Results for crystals that contain oxygen: effective hole mass, shear modulus, longitudinal speed of sound and band gap

Calculations with r2SCAN in the unnamed code have given us the effective hole mass, shear modulus, longitudinal speed of sound and band gap of 9 crystals that contain oxygen, which are set out in the table below.

```
crystal    structure  hole mass (mₑ)  shear modulus (GPa)  longitudinal speed of sound (km/s)  band gap (eV)
BaSr3Sb2O       I4mm           0.298                   27                                 3.9            1.2
Lu3AlO6          R-3           2.076                   81                                 5.7            5.0
LiNbO3           R3c           1.922                   67                                 6.7            4.0
ZrAl2O5         Cmcm           1.183                   77                                 8.1            5.3
Sc2AsPO8       I-4m2           2.966                   81                                 8.2            5.0
TiO2        I4_1/amd           1.462                   62                                 8.5            2.5
Ti3GeO8         C2/m           1.959                  125                                 9.3            1.9
Al2MoO6     P4_2/mnm           1.718                  136                                 9.4            1.2
TiAl2O5         Cmcm           1.054                  105                                 9.6            3.5
```

The table suggests that a higher longitudinal speed of sound goes, more often than not, with a higher shear modulus. The comparison between TiO2 and Lu3AlO6 runs the other way. Although the longitudinal speed of sound of TiO2 is higher, at 8.5 km/s against 5.7 km/s, its shear modulus is lower, at 62 GPa against 81 GPa. The highest shear modulus in the table belongs to Al2MoO6 (136 GPa), and the lowest to BaSr3Sb2O (27 GPa).